The table covers 16 crystals of space group R3m. Its columns give the mean nearest-neighbour distance and density, as calculated with MACE-MPA-0 in MACE 0.3.16. The mean atomic mass is not a calculated result. It follows from the chemical formula.

| crystal | mean nearest-neighbour distance (Å) | density (g/cm³) | mean atomic mass (u) |
|---|---|---|---|
| Mg2ZnHgTe4 | 2.7783 | 5.05 | 103.1 |
| LaAlO3 | 1.9787 | 5.17 | 42.8 |
| Pt3Pb2TeS | 2.6048 | 11.66 | 165.6 |
| Al4As3N | 2.2618 | 3.60 | 43.3 |
| Al2Ga3As2P3 | 2.4070 | 3.84 | 50.6 |
| CdTe | 2.8803 | 5.41 | 120.0 |
| SrTiNi2Bi2 | 2.6134 | 7.96 | 111.8 |
| CuGeAsSe | 2.3978 | 5.37 | 72.5 |
| ZrRuSn2O6 | 2.0875 | 6.19 | 52.6 |
| ZrTiCN | 2.2096 | 6.08 | 41.3 |
| HfTi4Al2N7 | 2.1000 | 6.40 | 37.3 |
| HfTiC | 2.1755 | 8.96 | 79.5 |
| LiAu2Sn2Pb | 2.8040 | 9.35 | 140.9 |
| In2CO | 2.1863 | 6.34 | 64.4 |
| ScAlMgO4 | 1.9426 | 3.43 | 22.9 |
| ScGa2InN4 | 2.1903 | 6.72 | 44.4 |

Among these crystals, the mean nearest-neighbour distance is largest for CdTe and smallest for ScAlMgO4. The values are 2.8803 Å and 1.9426 Å. Most crystals with a higher mean atomic mass also show a larger mean nearest-neighbour distance. Compare ZrRuSn2O6 and ZrTiCN. The mean atomic mass is 52.6 u for ZrRuSn2O6 and 41.3 u for ZrTiCN. The mean nearest-neighbour distance is 2.0875 Å for ZrRuSn2O6 and 2.2096 Å for ZrTiCN. So ZrRuSn2O6 has the higher mean atomic mass but the smaller mean nearest-neighbour distance. The comparison of HfTiC with Al4As3N also runs against the tendency. The mean atomic mass of HfTiC is 79.5 u, and that of Al4As3N is 43.3 u. The mean nearest-neighbour distance of HfTiC, however, is smaller, at 2.1755 Å compared with 2.2618 Å.